Below are 12 crystals of space group R3m. Their effective hole mass, effective electron mass and mean nearest-neighbour distance come from PW91 calculations carried out in SIESTA 5.4.2. The formula alone fixes the mean atomic mass, so this column is not a calculated result.

```
crystal,hole mass (mₑ),electron mass (mₑ),mean atomic mass (u),mean nearest-neighbour distance (Å)
AlInAs2,0.072,0.031,72.91,2.54
GaInP2,0.132,0.058,61.62,2.45
MgCd4Te2Se3,0.211,0.071,96.61,2.71
Al4Ga3As2P5,0.228,0.392,44.42,2.41
Al7Sb4P3,0.258,0.157,54.92,2.52
InBN2,0.312,0.151,38.41,1.72
Cd7SeS6,0.390,0.107,75.59,2.58
Sr4GeTe4Se,0.513,0.271,101.25,3.22
Ba4GeTe4Se,0.556,0.347,121.13,3.34
Be4CdS5,0.731,0.612,30.88,2.14
ScZnTlO4,1.446,0.219,54.10,2.07
Mg2Zn2GeO5,4.073,0.273,33.20,2.02
```

The mean atomic mass and the mean nearest-neighbour distance tend to rise together: a higher mean atomic mass usually means a larger mean nearest-neighbour distance. InBN2 and Be4CdS5 go against this tendency: InBN2 has the higher mean atomic mass (38.41 u against 30.88 u), yet its mean nearest-neighbour distance, 1.72 Å, is smaller than that of Be4CdS5, 2.14 Å.